**Density and band gap for crystals of space group I-4 that contain phosphorus**

This table holds density and band gap of 8 crystals of space group I-4 that contain phosphorus. None of it is measured. I calculated everything with PBE in the unnamed code. The mean atomic mass is not a calculated result. It follows from the formula.

```
crystal  mean atomic mass (u)  density (g/cm³)  band gap (eV)
ScPO4                      23             1.75          5.152
AlPO4                      20             2.10          5.665
AsPS4                      39             2.45          0.993
InPS4                      46             2.90          2.331
AuPS4                      59             4.11          0.000
Fe3P                       50             7.37          0.000
Ni3P                       52             7.82          0.000
Pt3P                      154            16.35          0.000
```

A higher mean atomic mass tends to go with a smaller band gap, though not in every case. Compare InPS4 and AsPS4. The mean atomic mass of InPS4 is higher (46 u against 39 u), but its band gap, 2.331 eV, is larger than that of AsPS4, 0.993 eV.